Below are the calculated Fermi velocity, density of states near the Fermi level and maximum zone-centre phonon frequency without LO shift of 6 crystals that contain selenium. The calculations used r2SCAN+D3(BJ) as implemented in VASP.

```
crystal  structure  mean Fermi velocity (×10⁵ m/s)  DOS within 0.2 eV of the Fermi level (states/eV per atom)  max. phonon at Γ, no LO shift (cm⁻¹)
TiSe2          R3m                           1.378                                                       0.51                                311.45
NbSe2          R3m                           2.364                                                       0.92                                284.84
TiSe2    CdI2 type                           3.236                                                       0.23                                308.05
PtSe2    CdI2 type                           3.380                                                       0.16                                228.20
SnSe2          R3m                           4.451                                                       0.26                                226.76
NiSe2    CdI2 type                           4.994                                                       0.44                                274.60
```

There is a general tendency for a higher Fermi velocity to go with a lower maximum zone-centre phonon frequency without LO shift. The tendency does not hold for TiSe2 (CdI2 type) and NbSe2. Although the Fermi velocity of TiSe2 (CdI2 type) is higher (3.236 ×10⁵ m/s compared with 2.364 ×10⁵ m/s), its maximum zone-centre phonon frequency without LO shift of 308.05 cm⁻¹ is higher than the 284.84 cm⁻¹ of NbSe2. Among these crystals, TiSe2 (R3m) has the highest maximum zone-centre phonon frequency without LO shift, 311.45 cm⁻¹, and SnSe2 has the lowest, 226.76 cm⁻¹.